The table below lists the volume per atom, formation energy and band gap of 8 crystals that contain selenium, as calculated with r2SCAN in GPAW 26.7.0. Unlike the other columns, the mean atomic mass was not calculated but derived from the formula.

| crystal | structure | volume per atom (Å³) | formation energy (eV/atom) | mean atomic mass (u) | band gap (eV) |
|---|---|---|---|---|---|
| ZnSnSeS | P4/mmm | 21.6 | -0.4141 | 73.8 | 0.0 |
| NaTiCu3Se4 | P-43m | 22.5 | -0.7995 | 64.2 | 1.6 |
| TiSe2 | I4_1/amd | 23.0 | -1.1018 | 68.6 | 0.0 |
| Mg3PbSe4 | Pm-3m | 23.3 | -1.1429 | 74.5 | 0.0 |
| LuScAl2Se6 | P2_1/c | 23.3 | -1.3434 | 74.8 | 0.8 |
| Li2AgPSe4 | I-42m | 23.4 | -0.6423 | 58.6 | 1.6 |
| LiAlSe2 | Pna2_1 | 23.4 | -1.2626 | 48.0 | 3.8 |
| Rb2Se | antifluorite | 43.3 | -1.2654 | 83.3 | 2.2 |

For most entries, a larger volume per atom is accompanied by a larger band gap. This does not hold for Mg3PbSe4 and NaTiCu3Se4. The volume per atom of Mg3PbSe4 is larger (23.3 Å³ against 22.5 Å³), but its band gap is smaller (0.0 eV against 1.6 eV). The smallest volume per atom is obtained for ZnSnSeS, with 21.6 Å³, and the largest for Rb2Se, with 43.3 Å³. The volume per atom is nearly the same for LuScAl2Se6 and LiAlSe2, at 23.3 Å³ and 23.4 Å³. Their band gap, however, is 0.8 eV and 3.8 eV.